## Calculated minimum optical phonon frequency, shear modulus, mean nearest-neighbour distance and density of crystals of three elements

For 10 crystals of three elements, the minimum optical phonon frequency, shear modulus, mean nearest-neighbour distance and density were calculated with PET-OMat-S, using UPET, and are listed below.

```
crystal    structure  min. optical phonon at Γ (cm⁻¹)  shear modulus (GPa)  mean nearest-neighbour distance (Å)  density (g/cm³)
Mn3Pt2Re3       Amm2                             99.2                136.4                               2.5459            16.98
Hf5TaN6         P2/m                             82.7                125.5                               2.2464            13.94
Hf3RuN2           Cc                             87.3                 97.2                               2.1669            12.96
CoNi2Pt         C2/m                            120.0                 94.6                               2.5191            12.66
TiAl2Pt3       P-3m1                             76.3                 49.4                               2.6184            12.46
CoNiCu2        I-4m2                            187.2                 66.2                               2.5154             9.00
ZrHfAs4       Pmn2_1                             75.2                 66.4                               2.7332             8.22
MnAlFe2      Heusler                            235.1                123.2                               2.4604             7.01
MgAlAg2      Heusler                             89.7                 25.6                               2.8211             6.41
SrEuAl8         Cmmm                             66.9                 25.2                               2.7787             3.47
```

In the table, the shear modulus of Mn3Pt2Re3 (136.4 GPa) is the highest, and that of SrEuAl8 (25.2 GPa) the lowest. Crystals with a higher density tend to have a higher shear modulus.

The tendency does not hold for TiAl2Pt3 compared with MnAlFe2. Although the density of TiAl2Pt3 is higher, at 12.46 g/cm³ against 7.01 g/cm³, its shear modulus of 49.4 GPa is lower than the 123.2 GPa of MnAlFe2. CoNi2Pt and TiAl2Pt3 have nearly the same density (12.66 g/cm³ and 12.46 g/cm³) but clearly different shear moduli (94.6 GPa and 49.4 GPa).